**Calculated minimum direct gap, minimum optical phonon frequency and maximum zone-centre phonon frequency without LO shift of crystals of space group R3m**

Given: the minimum direct gap, minimum optical phonon frequency and maximum zone-centre phonon frequency without LO shift of 7 crystals of space group R3m, as calculated with r2SCAN+rVV10 in VASP.

| crystal | minimum direct gap (eV) | min. optical phonon at Γ (cm⁻¹) | max. phonon at Γ, no LO shift (cm⁻¹) |
|---|---|---|---|
| MoS2 | 1.8 | 287.45 | 469 |
| ScInAsCl | 1.7 | 45.75 | 376 |
| GaInS2 | 1.4 | 60.95 | 331 |
| ScAsTeSe2 | 0.5 | 44.46 | 269 |
| ScSbTeSe2 | 0.9 | 48.22 | 260 |
| ScBiTeSe2 | 1.0 | 43.20 | 253 |
| InSbTe2S | 0.6 | 32.89 | 204 |

Where the maximum zone-centre phonon frequency without LO shift is higher, the minimum direct gap tends to be larger as well. Compare ScAsTeSe2 and ScBiTeSe2: ScAsTeSe2 has the higher maximum zone-centre phonon frequency without LO shift (269 cm⁻¹, 253 cm⁻¹), but the smaller minimum direct gap (0.5 eV, 1.0 eV).

Such calculations leave open whether every crystal here can be made. Some exist only on paper.